### Summary of mean nearest-neighbour distance, formation energy and density across crystals of space group R3m

I've put the mean nearest-neighbour distance, formation energy and density of 13 crystals of space group R3m into the table below. The figures come from PBEsol calculations run in VASP.

```
crystal      mean nearest-neighbour distance (Å)  formation energy (eV/atom)  density (g/cm³)
Sc4Al3N7                                    2.14                       −1.72              4.3
ScAgSe2                                     2.59                       −1.08              5.6
Na2Li2AsBr                                  2.69                       −0.80              2.4
InB4N5                                      1.64                       −0.62              5.0
Li2Mg2PN                                    2.26                       −0.62              2.1
ZnAlSbSe                                    2.51                       −0.36              4.7
MgCd3Hg3Te7                                 2.81                       −0.34              6.4
Ge4SnSe5                                    2.72                       −0.28              5.9
Hg5Te3Se2                                   2.72                       −0.15              7.9
V2Ga2CoRe3                                  2.54                       −0.11             13.4
Fe3CoNi                                     2.45                        0.07              8.9
CuRuTeSe                                    2.55                        0.09              8.5
GeC                                         1.97                        0.36              5.9
```

- The table suggests that the density tends to be higher in crystals whose formation energy is higher, at least as a rule.
- GeC has a higher formation energy than V2Ga2CoRe3 (0.36 eV/atom against −0.11 eV/atom), but its density, 5.9 g/cm³, is lower than that of V2Ga2CoRe3, 13.4 g/cm³.
- Likewise, Li2Mg2PN has a formation energy of −0.62 eV/atom and ScAgSe2 one of −1.08 eV/atom, so the formation energy of Li2Mg2PN is higher. Even so, the density of Li2Mg2PN (2.1 g/cm³) is lower than that of ScAgSe2 (5.6 g/cm³).
- Averaged over the 3 crystals that contain nitrogen, the formation energy is −0.99 eV/atom. For the others it is −0.26 eV/atom.